Quantum ESPRESSO calculations with LDA gave the band gaps of the 6 crystals of space group P3m1 in the table. Geometries come from an earlier relaxation with PBE+D3(BJ). The mean atomic mass is not a calculated result but follows from the formula.

| crystal | mean atomic mass (u) | band gap (eV) |
|---|---|---|
| Ti2W2Se5S3 | 80 | 0.000 |
| Re2TeSe2S | 115 | 0.000 |
| TaSeS | 97 | 0.000 |
| Hf2Sn2SeS7 | 75 | 0.358 |
| ZrSn4Se2S8 | 65 | 0.431 |
| WMo3SeS7 | 65 | 0.558 |

On the whole, the mean atomic mass is lower for crystals whose band gap is larger.

Expect LDA band gaps to be smaller than measured band gaps, as is usual for this method.